# Calculated longitudinal speed of sound, elastic constant C11 and band gap of crystals of three elements

Calculations with LDA in SIESTA 5.4.2 provide the longitudinal speed of sound, elastic constant C11 and band gap of the 9 crystals of three elements gathered in the table below.

| crystal | structure | longitudinal speed of sound (km/s) | C11 (GPa) | band gap (eV) |
|---|---|---|---|---|
| NbFeSb | half-Heusler | 6.0 | 364.6 | 0.501 |
| MgAgF3 | cubic perovskite | 5.7 | 210.2 | 1.818 |
| NaTaO3 | cubic perovskite | 7.4 | 512.6 | 2.149 |
| VFeSb | half-Heusler | 6.1 | 345.9 | 0.284 |
| YAlAs2 | P4/mmm | 5.2 | 152.3 | 0.000 |
| Mg3Te2Se | P3m1 | 4.0 | 63.5 | 1.893 |
| Cd5Se4S | R3m | 3.8 | 88.8 | 0.586 |
| NaBiO3 | R3c | 5.0 | 181.9 | 0.535 |
| Al2PN | P3m1 | 8.3 | 190.4 | 0.000 |

The elastic constants C11 range from 63.5 GPa for Mg3Te2Se up to 512.6 GPa for NaTaO3. Comparing the longitudinal speed of sound with the elastic constant C11, one finds that the two mostly rise together, a higher longitudinal speed of sound going with a higher elastic constant C11 in most of the table. A departure from this tendency is seen for Al2PN and NbFeSb. Of the two, Al2PN has the higher longitudinal speed of sound, 8.3 km/s compared with 6.0 km/s, whereas its elastic constant C11, 190.4 GPa, is lower than the 364.6 GPa of NbFeSb.